The values in this table come from r2SCAN calculations in the unnamed plane-wave code and cover the volume per atom, formation energy, density and maximum atomic spin moment of 7 crystals that contain copper.

```
crystal     structure  volume per atom (Å³)  formation energy (eV/atom)  density (g/cm³)  max. spin moment of an atom (μB)
Cu6SiO8         F-43m                  14.3                     -0.6950              4.2                               0.6
FeCu3Se2S2      P-42m                  19.9                     -0.3371              4.9                               3.1
FeCu3Se4        P-43m                  21.1                     -0.2933              5.5                               3.1
Cu2Ag2TeO6       C2/m                  13.7                     -0.7097              6.2                               0.7
V3Cu            Pm-3n                  12.8                      0.0312              7.0                               0.4
AlCoCuRu         P4mm                  12.3                     -0.0872              8.5                               1.4
CuWO4            P2/c                  10.9                     -1.7809              7.9                               0.7
```

Where the volume per atom is larger, the density is mostly lower. The tendency does not hold between FeCu3Se4 and Cu6SiO8: the volume per atom is 21.1 Å³ for FeCu3Se4 and 14.3 Å³ for Cu6SiO8, but the density is 5.5 g/cm³ for FeCu3Se4 and 4.2 g/cm³ for Cu6SiO8, so FeCu3Se4 has the higher density. The larger volume per atom of FeCu3Se4 would on its own lower the density, but the mean atomic mass of FeCu3Se4, 70.3 u, exceeds that of Cu6SiO8, 35.8 u, by enough to make FeCu3Se4 the denser crystal.